## Summary of lattice parameter a and density of states near the Fermi level for crystals of the CsCl type

Below are the lattice parameter a and density of states near the Fermi level of 12 crystals of the CsCl type, as calculated using vdW-DF-cx in SIESTA.

```
crystal   a (Å)  DOS within 0.2 eV of the Fermi level (states/eV per atom)
ZrOs     3.2556                                                       0.21
ZnAu     3.1162                                                       0.23
CuAu     3.0697                                                       0.30
NaSi     3.4533                                                       0.42
LuAg     3.5060                                                       0.53
GaCo     2.8646                                                       0.74
CuPd     2.9712                                                       0.91
LuMg     3.6845                                                       1.12
YHg      3.6444                                                       1.18
MgSc     3.5738                                                       1.24
ZrIn     3.5224                                                       1.28
LaHg     3.8365                                                       1.32
```

The data suggest that the density of states near the Fermi level is generally higher for crystals with a larger lattice parameter a. Compare ZrOs with GaCo: lattice parameter a 3.2556 Å against 2.8646 Å, density of states near the Fermi level 0.21 states/eV per atom against 0.74 states/eV per atom. Here the larger lattice parameter a comes with a lower density of states near the Fermi level, contrary to the tendency. Of the crystals listed, LaHg has the largest lattice parameter a (3.8365 Å) and GaCo the smallest (2.8646 Å). The lattice parameter a hardly differs between LuAg and ZrIn (3.5060 Å, 3.5224 Å), whereas the density of states near the Fermi level does (0.53 states/eV per atom, 1.28 states/eV per atom).